Density, volume per atom, effective hole mass and minimum direct gap of crystals that contain indium

For 6 crystals that contain indium we have calculated the density, volume per atom, effective hole mass and minimum direct gap with PBE, using VASP 6.6.1, and the results are collected in the following table.

| crystal | structure | density (g/cm³) | volume per atom (Å³) | hole mass (mₑ) | minimum direct gap (eV) |
|---|---|---|---|---|---|
| RbZr2InO6 | I-42m | 5.787 | 13.738 | 1.5 | 1.665 |
| In3BrCl2 | P-6m2 | 3.948 | 34.718 | 0.3 | 1.288 |
| ScInCu2O4 | P-31m | 5.305 | 13.727 | 2.5 | 1.231 |
| In2B3P2N3 | Cm | 5.102 | 11.913 | 0.7 | 0.675 |
| ScGa2In3N6 | P3m1 | 5.884 | 14.413 | 0.3 | 0.444 |
| Al3In2Sb4As | Imm2 | 4.651 | 31.150 | 0.1 | 0.316 |

Crystals with a larger volume per atom tend to have a smaller effective hole mass, though the rule is not without exceptions. One departure from the rule is found in RbZr2InO6, whose volume per atom of 13.738 Å³ is larger than the 11.913 Å³ of In2B3P2N3, while its effective hole mass of 1.5 mₑ is larger than the 0.7 mₑ of In2B3P2N3. For RbZr2InO6 the volume per atom is 13.738 Å³, for ScInCu2O4 it is 13.727 Å³, hardly different. The effective hole mass of the two, 1.5 mₑ and 2.5 mₑ, differs clearly.

PBE usually gives volumes slightly larger than measured, and so densities slightly too low.